# The elastic constant C11 and elastic constant C12 of crystals of space group R-3

Set out below are the elastic constant C11 and elastic constant C12 of 15 crystals of space group R-3. Every value was calculated with SevenNet 0.13.0, using SevenNet-l3i5.

\begin{tabular}{lrr}
\hline
crystal & C11 (GPa) & C12 (GPa) \\
\hline
ScInO3 & 268 & 137.73 \\
Al3GaS6 & 146 & 54.75 \\
LiBiO3 & 155 & 73.25 \\
La2LuAlO6 & 271 & 125.80 \\
ZnIn2GeO6 & 259 & 129.60 \\
Lu6AlGaO12 & 282 & 104.84 \\
Ba6Na2BiSbO12 & 136 & 62.61 \\
Li2NbBiS6 & 34 & 10.08 \\
Li2TaNbS6 & 88 & 26.90 \\
HfNiO3 & 283 & 165.70 \\
ZnIn2SiO6 & 281 & 137.43 \\
Na2TaSbO6 & 264 & 78.16 \\
Li2TaNbO6 & 245 & 58.94 \\
ZnIn2SnO6 & 227 & 113.90 \\
Sc3GaO6 & 285 & 130.76 \\
\hline
\end{tabular}

- On the whole, crystals with a higher elastic constant C11 also have a higher elastic constant C12, though the tendency is not without exceptions.
- Compare Lu6AlGaO12 with ScInO3. With 282 GPa against 268 GPa, Lu6AlGaO12 has a higher elastic constant C11, yet its elastic constant C12 of 104.84 GPa is lower than the 137.73 GPa of ScInO3.
- If one separates the 3 crystals that contain sulfur from the others, the mean elastic constant C11 is 89 GPa in the first group and 246 GPa in the second.
- In the series ZnIn2SiO6 281 GPa, ZnIn2GeO6 259 GPa, ZnIn2SnO6 227 GPa, only one element changes, moving down a group of the periodic table, and the elastic constant C11 falls at each step.

Whether each of these crystals can be prepared is not something these calculations can establish, and a number of them exist only in theory.